Crystals that contain tantalum: Drude plasma energy and c-axis product of resistivity and mean free path

For 12 crystals that contain tantalum, the table gives the Drude plasma energy and c-axis product of resistivity and mean free path, as calculated with PBEsol in GPAW.

```
crystal,Drude plasma energy (eV),c-axis product of resistivity and mean free path (×10⁻¹⁶ Ω m²)
Ta2W (I4/mmm),7.273,8.95
Ta2W (P-3m1),7.232,6.17
HfTaNbC3 (I4mm),6.432,8.63
TiTaC2 (R-3m),6.167,9.17
TaAlCoIr (P4mm),5.404,9.15
HfTaNbSi3 (I4mm),4.870,10.24
TaNbN2 (P-3m1),4.611,17.27
ZrTaN2 (P-6m2),4.496,7.50
TaGeC2 (R3m),4.124,11.98
TaSiC2 (P3m1),3.861,11.66
TaAlCoRu (P4mm),3.680,48.91
TaCuIr2 (P4/mmm),3.579,28.50
```

Drude plasma energy and c-axis product of resistivity and mean free path mostly run opposite: a higher Drude plasma energy usually means a smaller c-axis product of resistivity and mean free path. TiTaC2 and ZrTaN2 go against this. TiTaC2 has the higher Drude plasma energy (6.167 eV against 4.496 eV), yet its c-axis product of resistivity and mean free path is larger: 9.17 ×10⁻¹⁶ Ω m² against 7.50 ×10⁻¹⁶ Ω m². Likewise, TaNbN2 has a higher Drude plasma energy than TaSiC2 (4.611 eV compared with 3.861 eV), whereas its c-axis product of resistivity and mean free path is larger (17.27 ×10⁻¹⁶ Ω m² compared with 11.66 ×10⁻¹⁶ Ω m²). The highest Drude plasma energy belongs to Ta2W (I4/mmm), at 7.273 eV. The lowest belongs to TaCuIr2, at 3.579 eV.

These calculations do not show whether all of these crystals can be made. Some of them exist only on paper.